## Calculated work function, mean nearest-neighbour distance and density of states near the Fermi level of films with (110) faces that contain molybdenum

We calculated the work function, mean nearest-neighbour distance and density of states near the Fermi level of 6 films with (110) faces that contain molybdenum with LDA, using GPAW. The results are given in the table.

| crystal | crystal structure | film | work function (eV) | mean nearest-neighbour distance (Å) | DOS within 0.2 eV of the Fermi level (states/eV per atom) |
|---|---|---|---|---|---|
| WMo(110) | – | 9 Å, W at the surface | 5.098 | 2.6382 | 0.7 |
| Mo(110) | – | 9 Å, Mo at the surface | 4.887 | 2.6133 | 0.9 |
| TiMo(110) | C2/m | 6.9 Å | 3.965 | 2.5108 | 1.2 |
| WMoSi4(110) | P4/mmm | 4.5 Å | 4.651 | 2.5029 | 0.7 |
| TiMoSi4(110) | F222 | 6.0 Å | 4.485 | 2.4292 | 0.6 |
| AgMo(110) | – | 9 Å, Ag at the surface | 4.935 | 2.6444 | 0.6 |

The mean nearest-neighbour distance ranges from 2.4292 Å for TiMoSi4(110) to 2.6444 Å for AgMo(110). Crystals with a larger work function mostly have a larger mean nearest-neighbour distance as well. An exception is WMo(110). Its work function is larger than that of AgMo(110) (5.098 eV against 4.935 eV), but its mean nearest-neighbour distance is smaller: 2.6382 Å against 2.6444 Å.